### Crystals that contain aluminium: calculated Debye temperature and minimum direct gap

Listed below are the calculated Debye temperature and minimum direct gap of 13 crystals that contain aluminium. All values come from PBEsol calculations carried out in VASP 6.6.1.

| crystal | elastic Debye temperature (K) | minimum direct gap (eV) |
|---|---|---|
| AlCuTe2 (Pmn2_1) | 232.00 | 0.24 |
| Al2InBiP2 (Cm) | 292.66 | 0.45 |
| Al3InAs4 (R3m) | 330.89 | 0.92 |
| GaAlAs2 (I-42d) | 353.16 | 1.17 |
| LiTiAlPd (F-43m) | 510.02 | 1.25 |
| AlGaAg2S4 (I-4) | 269.88 | 1.39 |
| MgZrAlIr (F-43m) | 362.23 | 1.44 |
| LiAl3As2Se2 (P-4m2) | 307.42 | 1.76 |
| CaAl2C2 (P-3m1) | 848.47 | 1.84 |
| AlInO3 (R-3c) | 538.99 | 2.10 |
| ScAlN2 (P-4m2) | 601.16 | 2.85 |
| AlB2N3 (I-4m2) | 1362.49 | 3.43 |
| Li3Al2GaO6 (C2/m) | 803.88 | 5.36 |

The minimum direct gap is largest for Li3Al2GaO6, at 5.36 eV, and smallest for AlCuTe2, at 0.24 eV. As a general tendency, the Debye temperature is higher where the minimum direct gap is larger. The tendency does not hold for every pair. For AlGaAg2S4, the minimum direct gap is larger than for Al3InAs4 (1.39 eV and 0.92 eV), but the Debye temperature is lower (269.88 K and 330.89 K).